Calculated longitudinal speed of sound, elastic constant C12 and elastic constant C33 of crystals that contain indium

This table holds the longitudinal speed of sound, elastic constant C12 and elastic constant C33 for 15 crystals that contain indium. None of it is measured: the numbers were computed with r2SCAN, using the unnamed plane-wave code.

```
crystal,structure,longitudinal speed of sound (km/s),C12 (GPa),C33 (GPa)
Al3InO6,R3,8.72,169,382.29
Al2GaInO6,R3,8.04,172,347.62
YSc2InN4,I4/mmm,7.89,104,339.30
Sc3InO6,R3,7.85,159,257.07
ScGaIn2O6,R3,6.84,161,255.97
Ga3InP4,P3m1,5.81,50,184.44
Y3Sc2InP6,P3m1,6.20,52,162.32
GaInP2,R3m,5.46,46,156.18
AlInAsP,P3m1,5.34,49,151.50
GaIn5SbP5,P3m1,4.64,46,132.39
AlInP2,I-42d,6.07,60,116.81
GaInSe3,P6_3/mmc,4.06,69,116.28
In2AsN,P-4m2,4.59,59,98.43
In3Sb2P,I-4m2,3.87,24,66.87
InSn,NiAs type,2.99,38,65.41
```

No crystal in the table has an elastic constant C33 above that of Al3InO6 (382.29 GPa) or below that of InSn (65.41 GPa). On the whole, the elastic constant C33 goes up as the longitudinal speed of sound goes up. Expect some exceptions. For AlInP2 and GaInP2 the rule breaks down. The longitudinal speed of sound is 6.07 km/s for AlInP2 and 5.46 km/s for GaInP2, while the elastic constant C33 is 116.81 GPa for AlInP2 and 156.18 GPa for GaInP2, so the elastic constant C33 of AlInP2 is lower. For the 4 entries that contain oxygen, the mean elastic constant C33 comes to 310.74 GPa. For all other entries it is 144.54 GPa.